We ran PBE calculations in VASP 6.6.1 for 11 films with (11-20) faces. The table gives the resulting minimum direct gap and electron affinity for each of them. Before these calculations, all structures were relaxed with PBEsol.

```
crystal,crystal structure,film,minimum direct gap (eV),electron affinity (eV)
CaCdF4(11-20),R-3m,7.6 Å,4.260,2.90
LiCuBrCl(11-20),P3m1,9.7 Å,2.176,2.97
ScGaN2(11-20),R3m,5.0 Å,1.381,3.06
SiGe3(11-20),P3m1,"11.9 Å, H-capped",1.093,3.48
CdPbTeSe(11-20),R3m,4.3 Å,1.952,3.50
Ge2SnS3(11-20),P3m1,7.7 Å,1.008,3.80
AlIn2P3(11-20),P3m1,8.1 Å,1.655,4.01
Ge2SnTe2Se(11-20),P3m1,8.3 Å,0.704,4.02
AlBP2(11-20),P3m1,7.0 Å,1.186,4.07
Al3AsP2(11-20),P3m1,9.8 Å,1.052,4.66
InN(11-20),wurtzite,8.8 Å,0.474,4.90
```

The minimum direct gap is largest for CaCdF4(11-20) (4.260 eV) and smallest for InN(11-20) (0.474 eV). In most cases, the crystal with the larger electron affinity has the smaller minimum direct gap. This does not hold for AlIn2P3(11-20) and SiGe3(11-20). The electron affinity of AlIn2P3(11-20) is larger (4.01 eV against 3.48 eV), but its minimum direct gap of 1.655 eV is larger than the 1.093 eV of SiGe3(11-20).